**Films that contain carbon: calculated minimum direct gap and mean nearest-neighbour distance**

Listed below are 16 films that contain carbon with their minimum direct gap and mean nearest-neighbour distance, all calculated with r2SCAN using the unnamed code.

```
crystal          crystal structure                    film  minimum direct gap (eV)  mean nearest-neighbour distance (Å)
K2PtC2(11-20)                P-3m1                   7.8 Å                    0.463                                2.031
Si2GeC(11-20)                 P3m1                   6.8 Å                    0.649                                1.983
Al4SiC2(11-20)                   –  7 Å, Si at the surface                    0.724                                2.029
Mg2C(111)             antifluorite                   9.4 Å                    0.867                                2.345
In2CS(11-20)                   R3m                   7.7 Å                    0.883                                2.242
SiC(100)                      C2/m                  19.9 Å                    1.022                                1.739
GeSn2C(100)                 Pmn2_1                   3.9 Å                    1.146                                2.216
Al2CS(11-20)                   R3m                  10.4 Å                    1.286                                2.001
Al4C3(11-20)                  R-3m                   8.3 Å                    1.443                                1.954
CaC2(001)                   I4/mmm                  15.8 Å                    1.901                                1.686
Hf2CN4(11-20)                P-3m1                   5.3 Å                    2.196                                1.699
Na5LiC6(010)                  Imm2                  18.2 Å                    3.638                                1.882
ZnCN2(110)                   I-42d                  12.4 Å                    3.900                                1.398
RbSrCO3F(11-20)              P-6m2                  10.5 Å                    4.301                                1.844
KCSN(010)                     Pbcm                  13.1 Å                    4.686                                1.714
CO2(001)                  P4_12_12                   4.2 Å                    6.048                                1.286
```

Among these crystals, the mean nearest-neighbour distance is largest for Mg2C(111) (2.345 Å) and smallest for CO2(001) (1.286 Å). A larger mean nearest-neighbour distance mostly goes with a smaller minimum direct gap in this table.

The tendency does not hold for GeSn2C(100) and Si2GeC(11-20). Although GeSn2C(100) has a larger mean nearest-neighbour distance, 2.216 Å against 1.983 Å, its minimum direct gap of 1.146 eV is larger than the 0.649 eV of Si2GeC(11-20). With a mean nearest-neighbour distance of 1.699 Å, Hf2CN4(11-20) is close to KCSN(010) at 1.714 Å. The minimum direct gap of Hf2CN4(11-20), 2.196 eV, differs clearly from the 4.686 eV of KCSN(010).